The values below are lattice parameter b, volume per atom and formation energy of 9 crystals of space group Immm that contain tin, computed with PBE as implemented in CP2K.

```
crystal    b (Å)  volume per atom (Å³)  formation energy (eV/atom)
SnBi2SeS2   6.02                 26.93                     -0.2098
SnBi2S3     5.90                 25.85                     -0.2037
CuAg3Sn2    4.26                 20.49                      0.0874
CuPd3Sn2    4.26                 17.95                     -0.2631
SiGeSn2O8   6.44                 10.84                     -1.6160
HfSi2SnO8   6.36                 10.29                     -2.3604
TiSi2SnO8   6.33                  9.83                     -2.2565
Si2GeSnO8   6.21                  9.63                     -1.8879
Si2SnCO8    6.15                  9.32                     -1.2611
```

- Most crystals with a larger lattice parameter b show a lower formation energy, although the pattern is not strict.
- The tendency does not hold for SiGeSn2O8 and TiSi2SnO8. With 6.44 Å against 6.33 Å, SiGeSn2O8 leads in lattice parameter b, while its formation energy of -1.6160 eV/atom is higher than the -2.2565 eV/atom of TiSi2SnO8.
- The 5 crystals that contain oxygen have a mean lattice parameter b of 6.30 Å, the others a mean of 5.11 Å.